Calculated values of the Debye temperature, shear modulus and Poisson's ratio are given below for 11 crystals that contain gold. They were obtained with PET-OMat-S, using UPET.

\begin{tabular}{lrrrr}
\hline
crystal & structure & elastic Debye temperature (K) & shear modulus (GPa) & Poisson's ratio \\
\hline
In2AuSb3 & Cc & 81 & 4 & 0.4529 \\
Zr5AuSn3 & P6\_3/mcm & 310 & 58 & 0.2708 \\
Ni3Au3Sn2 & Pm & 179 & 23 & 0.4115 \\
In4AuSb5 & R3m & 128 & 9 & 0.3930 \\
CsLi2AuS2 & C2/m & 129 & 5 & 0.2750 \\
AlAuTe2 & P3m1 & 131 & 10 & 0.3950 \\
Au2O3 & Fdd2 & 264 & 38 & 0.2939 \\
AuIrS2 & R-3m & 239 & 35 & 0.3589 \\
AuBi & NiAs type & 77 & 6 & 0.4607 \\
LaNbCoAu & Amm2 & 195 & 24 & 0.3896 \\
Ga4CdAu & Pmn2\_1 & 123 & 8 & 0.4203 \\
\hline
\end{tabular}

At one end of the range lies Zr5AuSn3, with a Debye temperature of 310 K, and at the other end lies AuBi, with a Debye temperature of 77 K. Crystals with a higher shear modulus tend to have a higher Debye temperature as well. Comparison of Ga4CdAu with CsLi2AuS2 shows a departure from this pattern. The shear modulus of Ga4CdAu is higher (8 GPa compared with 5 GPa), whereas its Debye temperature is lower (123 K compared with 129 K).